Each row is one of 6 point defects in crystals that contain indium, with its distance to the site's neighbours, substitution energy, density of states near the Fermi level and change in volume per atom as calculated with PBEsol in Quantum ESPRESSO.

| crystal | crystal structure | defect | mean distance to neighbours (Å) | substitution energy (eV) | DOS within 0.4 eV of the Fermi level (states/eV per atom) | change in volume (%) |
|---|---|---|---|---|---|---|
| Ti2InN | P6_3/mmc | Zn-doped, cell of 32 atoms | 2.98 | 0.1 | 0.490 | -1.041 |
| TiNbInC | P-6m2 | Ag-doped, cell of 32 atoms | 3.06 | 0.9 | 0.428 | -0.187 |
| Nb2InC | P6_3/mmc | Sn-doped, cell of 32 atoms | 3.08 | -0.1 | 0.449 | -0.125 |
| InHgPt | P3m1 | Cd-doped, cell of 36 atoms | 2.82 | 0.4 | 0.385 | -0.053 |
| GaIn2SbAs2 | P3m1 | Mg-doped, cell of 24 atoms | 2.62 | -0.4 | 0.131 | 0.408 |
| Ti3InN4 | Pm-3m | O-doped, cell of 32 atoms | 2.34 | -2.0 | 0.386 | 0.712 |

There's a trend here: go to a larger change in volume per atom and the distance to the site's neighbours tends to be smaller. Take Sn-doped Nb2InC and Zn-doped Ti2InN, though. The change in volume per atom of Sn-doped Nb2InC is larger, -0.125 % to -1.041 %, but its distance to the site's neighbours, at 3.08 Å, is larger than the 2.98 Å of Zn-doped Ti2InN. Nothing in the table has a distance to the site's neighbours above that of Sn-doped Nb2InC, 3.08 Å, or below that of O-doped Ti3InN4, 2.34 Å.

Here we treat the defects as neutral, and the energies assume atoms are exchanged with the pure elements.